**Table of maximum gap near the Fermi level, maximum atomic spin moment and change in volume per atom for point defects in crystals that contain oxygen**

For 13 point defects in crystals that contain oxygen, the maximum gap near the Fermi level, maximum atomic spin moment and change in volume per atom given here were calculated with r2SCAN+D3(BJ), using the unnamed plane-wave code.

| crystal | crystal structure | defect | max. gap near the Fermi level (eV) | max. spin moment of an atom (μB) | change in volume (%) |
|---|---|---|---|---|---|
| Bi2SeO2 | I4/mmm | P-doped, cell of 25 atoms | 0.46 | 0.48 | -0.34 |
| YGaO3 | P6_3cm | Zn-doped, cell of 30 atoms | 3.33 | 0.17 | 0.50 |
| SrMoO4 | I4_1/a | K-doped, cell of 48 atoms | 4.10 | 0.06 | 0.93 |
| Sr2LaRuO6 | R-3 | Sc-doped, cell of 40 atoms | 0.69 | 1.64 | -4.23 |
| ZrO2 | Pca2_1 | Ag-doped, cell of 24 atoms | 3.01 | 0.43 | -0.05 |
| SrO2 | Cmcm | Y-doped, cell of 36 atoms | 1.57 | 0.49 | -1.35 |
| TiO2 | P4_2/mnm | Rh-doped, cell of 48 atoms | 1.10 | 0.54 | 0.20 |
| SnO2 | rutile | 12.5% Na | 1.19 | 0.51 | 2.91 |
| BaTiO3 | Amm2 | Mo-doped, cell of 40 atoms | 1.62 | 1.00 | -0.26 |
| Ta2O5 | Cmmm | C-doped, cell of 28 atoms | 1.22 | 1.09 | 0.00 |
| GeO2 | P3_121 | Bi-doped, cell of 27 atoms | 2.22 | 0.26 | 5.16 |
| AlGaO3 | R-3 | 7.14% Zn | 4.52 | 0.15 | 0.71 |
| LuVO4 | I4_1/a | Ge-doped, cell of 24 atoms | 2.77 | 0.13 | 0.01 |

Of all entries, K-doped SrMoO4 has the smallest maximum atomic spin moment at 0.06 μB, and Sc-doped Sr2LaRuO6 the largest at 1.64 μB. Crystals with a larger maximum atomic spin moment mostly have a smaller maximum gap near the Fermi level. For Mo-doped BaTiO3 (maximum atomic spin moment 1.00 μB, maximum gap near the Fermi level 1.62 eV) and P-doped Bi2SeO2 (maximum atomic spin moment 0.48 μB, maximum gap near the Fermi level 0.46 eV), the tendency fails: the larger maximum atomic spin moment belongs to Mo-doped BaTiO3, yet its maximum gap near the Fermi level is larger.